# Computed mean nearest-neighbour distance, effective electron mass, effective hole mass and band gap of selected crystals that contain zinc

The mean nearest-neighbour distance, effective electron mass, effective hole mass and band gap of 11 crystals that contain zinc were computed with the unnamed plane-wave code, using r2SCAN, and are shown in the following table.

```
crystal,mean nearest-neighbour distance (Å),electron mass (mₑ),hole mass (mₑ),band gap (eV)
Zn2CdO3 (P3m1),1.9926,0.12,0.5,0.391
Zn4Cd2Te2SeS3 (Cm),2.4529,0.14,0.3,0.782
ZnPbTeSe (P3m1),2.6877,0.42,0.4,0.965
Zn4Cd8Te4Se3S5 (P1),2.5183,0.13,0.3,1.156
MgZnCd2Te4 (Amm2),2.7350,0.12,0.3,1.496
Zn5CdTe6 (P31m),2.6604,0.11,0.3,1.647
Zr2ZnPbS6 (Pmm2),2.4105,0.79,0.8,1.767
Mg2ZnCd2S5 (Imm2),2.4399,0.22,0.6,2.518
SrZnO2 (Pnma),2.1104,0.34,1.7,2.779
Mg2Zn3SeS4 (I-4m2),2.3879,0.22,0.5,2.962
CaZnSi2O6 (C2/c),1.7303,0.42,2.4,4.978
```

In most cases, the crystals with a larger mean nearest-neighbour distance are those with a smaller effective hole mass. The tendency does not hold for ZnPbTeSe and Zn4Cd2Te2SeS3. With 2.6877 Å against 2.4529 Å, ZnPbTeSe has the larger mean nearest-neighbour distance, but with 0.4 mₑ against 0.3 mₑ, its effective hole mass is larger. No crystal in the table exceeds the mean nearest-neighbour distance of MgZnCd2Te4, which is 2.7350 Å, and none falls below that of CaZnSi2O6, which is 1.7303 Å.